### Computed formation energy, elastic constant C33, mean nearest-neighbour distance and maximum zone-centre phonon frequency without LO shift for a set of crystals that contain selenium

Each of the 9 crystals that contain selenium in this table has its formation energy, elastic constant C33, mean nearest-neighbour distance and maximum zone-centre phonon frequency without LO shift from a PET-OMat-S+D3(BJ) calculation run in UPET 0.3.1.

```
crystal,structure,formation energy (eV/atom),C33 (GPa),mean nearest-neighbour distance (Å),"max. phonon at Γ, no LO shift (cm⁻¹)"
GeSn3Se6S2,P-3m1,-0.351,17.3,2.6614,327.03
Zr3HfSe7S,P3m1,-1.385,54.6,2.6605,317.31
GeSnSeS3,P3m1,-0.359,39.4,2.5341,369.83
Cd6SeS5,P-62m,-0.559,131.2,2.7084,256.35
HfSe2,CdI2 type,-1.341,49.7,2.6683,220.70
LuAgTeSe,R3m,-0.966,72.4,2.8641,152.20
Zr2SeS3,P3m1,-1.589,50.6,2.5786,340.48
In8Te4Se3S,P3m1,-0.378,39.3,2.7398,230.58
Al2SeS,P6_3mc,-0.773,40.8,2.3843,474.16
```

A higher maximum zone-centre phonon frequency without LO shift generally goes with a smaller mean nearest-neighbour distance here, although individual crystals may not follow it. GeSn3Se6S2 and Zr3HfSe7S do not fit the pattern. The maximum zone-centre phonon frequency without LO shift of GeSn3Se6S2, 327.03 cm⁻¹, is higher than that of Zr3HfSe7S, 317.31 cm⁻¹, but its mean nearest-neighbour distance is larger: 2.6614 Å versus 2.6605 Å. Across the table, maximum zone-centre phonon frequencies without LO shift run from 152.20 cm⁻¹ for LuAgTeSe to 474.16 cm⁻¹ for Al2SeS.